For 8 crystals of space group P4/mmm that contain copper, the Fermi velocity, density, lattice parameter a and density of states near the Fermi level were calculated with PBEsol, using CP2K, and the results are collected in the following table.

```
crystal  mean Fermi velocity (×10⁵ m/s)  density (g/cm³)   a (Å)  DOS within 0.2 eV of the Fermi level (states/eV per atom)
NiCu2Pt                            2.58            12.98  3.6353                                                       1.37
TiCu                               3.85             6.72  2.6998                                                       1.25
TiAlCu2                            4.89             6.19  2.8830                                                       0.58
InNiCu2                            5.82             9.40  3.7130                                                       0.49
CuAu                              10.27            15.18  2.8286                                                       0.32
AlCu                               9.67             5.71  3.0782                                                       0.28
ZnNiCu2                            6.60             9.08  3.5478                                                       0.28
AlCu2W                             6.82            10.71  2.7711                                                       0.26
```

On the whole, a higher density of states near the Fermi level is accompanied by a lower Fermi velocity, though some exceptions occur. If CuAu is compared with AlCu2W, the tendency is seen to be reversed. The density of states near the Fermi level of CuAu (0.32 states/eV per atom) is higher than that of AlCu2W (0.26 states/eV per atom), whereas its Fermi velocity (10.27 ×10⁵ m/s) is higher than that of AlCu2W (6.82 ×10⁵ m/s). Of the crystals listed, CuAu has the highest Fermi velocity (10.27 ×10⁵ m/s), while NiCu2Pt has the lowest Fermi velocity (2.58 ×10⁵ m/s).